## Young's modulus, elastic constant C11 and elastic constant C44 across crystals that contain silicon

For 12 crystals that contain silicon we calculated the Young's modulus, elastic constant C11 and elastic constant C44 with PBE in the unnamed plane-wave code, and the results are gathered in the table below.

```
crystal    structure  Young's modulus (GPa)  C11 (GPa)  C44 (GPa)
ZnHgSiTe4        I-4                     35         39         21
Na2CdSi        F-43m                     39         50         16
Si2Ge2SnC       P3m1                     70         80         34
BaCaSi4        P-3m1                     86        125         42
Hf2Si2PBr       P4mm                    137        211         77
Si3Ge2C         P3m1                    138        146         58
Si7Ge          P-43m                    147        147         72
CoRuSi4       P4/mmm                    152        230         88
FeCo2Si      Heusler                    232        268        133
MgSiO3           R-3                    291        417         92
NbSi2         P6_422                    334        348        133
SiO2        P4_2/mnm                    479        385        226
```

As a rule of thumb for this table, a higher elastic constant C11 goes along with a higher Young's modulus, though not in every case. The tendency does not hold for Hf2Si2PBr and Si3Ge2C. Although the elastic constant C11 of Hf2Si2PBr is higher (211 GPa against 146 GPa), its Young's modulus is lower than that of Si3Ge2C (137 GPa against 138 GPa). The highest elastic constant C11 in the table belongs to MgSiO3 (417 GPa), and the lowest to ZnHgSiTe4 (39 GPa).